Table of degree of spin polarisation near the Fermi level and transverse speed of sound: crystals that contain manganese

The degree of spin polarisation near the Fermi level and transverse speed of sound of 11 crystals that contain manganese were computed with VASP, using PBEsol, and are shown in the following table.

```
crystal                degree of spin polarisation (%)  transverse speed of sound (km/s)
MnAlFe2 (Heusler)                                78.87                             4.499
Sr2MnO3 (Immm)                                   21.42                             3.489
V2MnCo (P4/mmm)                                  39.95                             3.447
MnFePdSi (F-43m)                                 57.95                             2.932
MnCoSb (half-Heusler)                            96.49                             2.707
CaMn (CsCl type)                                 48.31                             2.312
MnCd2 (P4/mmm)                                   44.32                             1.990
MnTe (NiAs type)                                 33.74                             1.967
MnAg3 (Cu3Au type)                               50.34                             1.790
MnCoS (half-Heusler)                             99.46                             1.735
MnTe (zinc blende)                               57.73                             1.378
```

The transverse speed of sound does not follow the degree of spin polarisation near the Fermi level in any clear way here. The transverse speed of sound ranges from 1.378 km/s for MnTe (zinc blende) to 4.499 km/s for MnAlFe2.